Here you find 9 crystals of space group C2/m that contain antimony with their lattice parameter c, formation energy and mean nearest-neighbour distance, all calculated with AM05 using SIESTA 5.4.2.

```
crystal	c (Å)	formation energy (eV/atom)	mean nearest-neighbour distance (Å)
Li3Ni2SbO6	5.146	-1.42	2.070
Li3Zn2SbO6	5.234	-1.71	2.078
Li3Hg2SbO6	5.357	-1.33	2.121
Li3Cu2SbO6	5.375	-1.32	2.038
InAgSb2	5.528	0.14	2.999
InAuSb2	6.316	0.02	2.844
AgSbO2	6.786	-0.71	2.085
SrCaCd4Sb4	8.078	-0.45	2.934
SrCaMg4Sb4	8.135	-0.72	2.949
```

The lattice parameter c ranges from 5.146 Å for Li3Ni2SbO6 up to 8.135 Å for SrCaMg4Sb4. Crystals with a higher formation energy mostly have a larger lattice parameter c as well. Compare InAgSb2 with SrCaMg4Sb4: with formation energy values of 0.14 eV/atom and -0.72 eV/atom, the formation energy of InAgSb2 is higher. Its lattice parameter c, however, is smaller, at 5.528 Å against 8.135 Å. If I take only the 4 crystals that contain lithium, the mean lattice parameter c is 5.278 Å. Without them it is 6.969 Å.